For 10 crystals of the CsCl type, VASP calculations at the PBEsol level give the electronic permittivity, lattice parameter a and Poisson's ratio shown below. The mean atomic mass is not a calculated result. It follows from the formula.

<table>
<tr><th>crystal</th><th>mean atomic mass (u)</th><th>electronic relative permittivity</th><th>a (Å)</th><th>Poisson's ratio</th></tr>
<tr><td>CsH</td><td>67</td><td>3.941</td><td>3.731</td><td>0.19</td></tr>
<tr><td>CsCl</td><td>84</td><td>2.974</td><td>4.071</td><td>0.26</td></tr>
<tr><td>RbBr</td><td>83</td><td>2.999</td><td>4.075</td><td>0.26</td></tr>
<tr><td>RbCl</td><td>60</td><td>2.752</td><td>3.888</td><td>0.26</td></tr>
<tr><td>RbI</td><td>106</td><td>3.365</td><td>4.356</td><td>0.26</td></tr>
<tr><td>KCl</td><td>37</td><td>2.686</td><td>3.740</td><td>0.27</td></tr>
<tr><td>KI</td><td>83</td><td>3.393</td><td>4.232</td><td>0.29</td></tr>
<tr><td>TlBr</td><td>142</td><td>6.653</td><td>3.914</td><td>0.32</td></tr>
<tr><td>TlCl</td><td>120</td><td>5.873</td><td>3.767</td><td>0.33</td></tr>
<tr><td>CsF</td><td>76</td><td>2.734</td><td>3.591</td><td>0.34</td></tr>
</table>

Electronic permittivity ranges from 2.686 for KCl to 6.653 for TlBr. The electronic permittivity is mostly higher where the mean atomic mass is higher. Against this tendency, the mean atomic mass of CsCl exceeds that of CsH (84 u against 67 u), while its electronic permittivity is lower: 2.974 against 3.941. Electronic permittivity rises at each step down the group: RbCl 2.752, RbBr 2.999, RbI 3.365.